## Worked example: volume per atom and density of crystals that contain mercury

For this exercise, 11 crystals that contain mercury were calculated with PET-OMAD-S in UPET, and the table gives their volume per atom and density. Unlike the other columns, the mean atomic mass comes straight from the formula and not from the calculations.

| crystal | structure | mean atomic mass (u) | volume per atom (Å³) | density (g/cm³) |
|---|---|---|---|---|
| Be3HgSe2S2 | Pmm2 | 56.2 | 17.905 | 5.21 |
| Rb2HgF4 | I4/mmm | 63.9 | 20.522 | 5.17 |
| Hg2P3Cl | C2/c | 88.3 | 21.536 | 6.81 |
| ZnHgSeS | R3m | 94.3 | 23.741 | 6.59 |
| BaHg2As2 | I4/mmm | 137.7 | 25.641 | 8.92 |
| TiHg2Se4 | I-4 | 109.3 | 26.568 | 6.83 |
| HgS | P4_2/mnm | 116.3 | 26.601 | 7.26 |
| MgHgSe2 | R3m | 95.7 | 27.439 | 5.79 |
| Hg2SnSe4 | I-4 | 119.4 | 27.638 | 7.17 |
| AlInHgTe4 | I-4 | 121.8 | 32.713 | 6.18 |
| KHgI3 | cubic perovskite | 124.1 | 40.875 | 5.04 |

If we order the crystals by mean atomic mass, the volume per atom mostly increases along the list as well. Check BaHg2As2 and MgHgSe2 for yourself. BaHg2As2 has the higher mean atomic mass (137.7 u, against 95.7 u for MgHgSe2), yet its volume per atom (25.641 Å³) is smaller than that of MgHgSe2 (27.439 Å³). The volume per atom ranges from 17.905 Å³ for Be3HgSe2S2 up to 40.875 Å³ for KHgI3.